Entries: 10 germanium-doped crystals. For each, change in volume per atom, substitution energy and distance to the site's neighbours as calculated with SevenNet-0+D3(BJ) (SevenNet 0.13.0).

| crystal | crystal structure | defect | change in volume (%) | substitution energy (eV) | mean distance to neighbours (Å) |
|---|---|---|---|---|---|
| SiO2 | I4_1/amd | Ge-doped, cell of 30 atoms | 2.6 | 3.4 | 1.86 |
| In3As2P | Pmm2 | Ge-doped, cell of 24 atoms | 1.4 | 0.7 | 2.59 |
| Al6Sb2As3P | Cm | Ge-doped, cell of 24 atoms | 0.5 | 1.1 | 2.45 |
| InAlSb2 | R3m | Ge-doped, cell of 28 atoms | 0.5 | 0.6 | 2.75 |
| Al2Ga3As5 | R3m | Ge-doped, cell of 30 atoms | 0.1 | 1.0 | 2.49 |
| Al2CdS4 | I-4 | Ge-doped, cell of 35 atoms | 0.1 | 2.1 | 2.26 |
| GaSe | R3m | Ge-doped, cell of 28 atoms | -0.5 | 0.5 | 2.47 |
| Ga2SbAs | P3m1 | Ge-doped, cell of 36 atoms | -1.3 | 0.2 | 2.45 |
| InSe | P6_3/mmc | Ge-doped, cell of 32 atoms | -1.4 | 0.5 | 2.57 |
| Sn3N4 | P31c | Ge-doped, cell of 28 atoms | -2.3 | -0.6 | 1.87 |

Ge-doped SiO2 has the largest change in volume per atom in the table, 2.6 %. Ge-doped Sn3N4 has the smallest, -2.3 %. In most rows a higher substitution energy goes with a larger change in volume per atom. Counterexample: substitution energy of Ge-doped Al2CdS4 is higher than that of Ge-doped In3As2P (2.1 eV, 0.7 eV), yet the change in volume per atom of Ge-doped Al2CdS4 is smaller (0.1 %, 1.4 %).

Reference for the defect energies is the pure elements, with which atoms are exchanged. All defects are neutral.